Crystals that contain magnesium: formation energy, density and volume per atom

Calculations with PET-OMat-S in UPET 0.3.1 give the formation energy, density and volume per atom shown here. The set holds 13 crystals that contain magnesium. One column is different. The mean atomic mass comes from the formula, not from the calculations.

| crystal | structure | formation energy (eV/atom) | mean atomic mass (u) | density (g/cm³) | volume per atom (Å³) |
|---|---|---|---|---|---|
| MgAl | R-3m | 0.0369 | 25.6 | 2.2 | 19.44 |
| Mg3ZnS4 | R-3m | −1.1915 | 33.3 | 3.1 | 17.57 |
| Mg3ZnN | Pm-3m | −0.3489 | 30.5 | 3.2 | 15.73 |
| MgZn3S4 | P-43m | −0.9607 | 43.6 | 3.5 | 20.92 |
| Mg3Sb2 | Pn-3m | −0.2398 | 63.3 | 3.5 | 29.80 |
| MgCd2SnS4 | P3m1 | −0.7061 | 62.0 | 3.8 | 27.22 |
| Li2MgGe2Sn | R3m | −0.2396 | 50.4 | 3.9 | 21.53 |
| MgCd2SeS2 | Imm2 | −0.8708 | 65.4 | 4.1 | 26.31 |
| Mg2ZnAs2 | P3m1 | −0.4605 | 52.8 | 4.3 | 20.55 |
| Li2Mg2BiAs | P2_1/m | −0.5008 | 57.7 | 4.7 | 20.43 |
| LaMgGe | I4_1md | −0.5510 | 78.6 | 5.0 | 26.04 |
| MgSb2 | Amm2 | −0.0141 | 89.3 | 5.5 | 27.17 |
| Mg2PtPb | P6_3/mmc | −0.3650 | 112.7 | 8.9 | 21.01 |

As a rule, a larger volume per atom goes with a higher mean atomic mass. Some crystals may not follow it. Take MgCd2SnS4 and Mg2PtPb. MgCd2SnS4 has the larger volume per atom, 27.22 Å³ against 21.01 Å³. But its mean atomic mass is lower, 62.0 u against 112.7 u. By volume per atom, MgZn3S4 and Mg2PtPb are almost equal (20.92 Å³ and 21.01 Å³). By mean atomic mass, they are not: 43.6 u against 112.7 u.